Crystals that contain chlorine: maximum atomic spin moments

Here are 9 crystals that contain chlorine with their maximum atomic spin moments. The values were calculated with LDA, using CP2K 2026.2. The structures were not relaxed with the same method. That step had been done with rVV10 beforehand. Unlike the other columns, the mean atomic mass is simply worked out from the formula and is not a computed result.

<table>
<tr><th>crystal</th><th>mean atomic mass (u)</th><th>max. spin moment of an atom (μB)</th></tr>
<tr><td>MnAlCl2O2 (Pmm2)</td><td>30.8</td><td>3.905</td></tr>
<tr><td>MnCrAl2Cl4O4 (Fmm2)</td><td>30.6</td><td>4.016</td></tr>
<tr><td>CrCl3 (P3_212)</td><td>39.6</td><td>3.153</td></tr>
<tr><td>FeBrCl (P3m1)</td><td>57.1</td><td>3.608</td></tr>
<tr><td>CrAlCl2O2 (Pmm2)</td><td>30.3</td><td>3.061</td></tr>
<tr><td>CrCl3 (R-3)</td><td>39.6</td><td>3.155</td></tr>
<tr><td>MnCl3 (P3_212)</td><td>40.3</td><td>3.955</td></tr>
<tr><td>FeCl2 (CdI2 type)</td><td>42.2</td><td>3.627</td></tr>
<tr><td>FeBrCl (P-3m1)</td><td>57.1</td><td>3.608</td></tr>
</table>

The mean atomic mass does not follow the maximum atomic spin moment in any obvious way in this set. A similar maximum atomic spin moment does not guarantee a similar mean atomic mass. FeCl2 and FeBrCl (P-3m1) sit at 3.627 μB and 3.608 μB, yet their mean atomic mass values are 42.2 u and 57.1 u.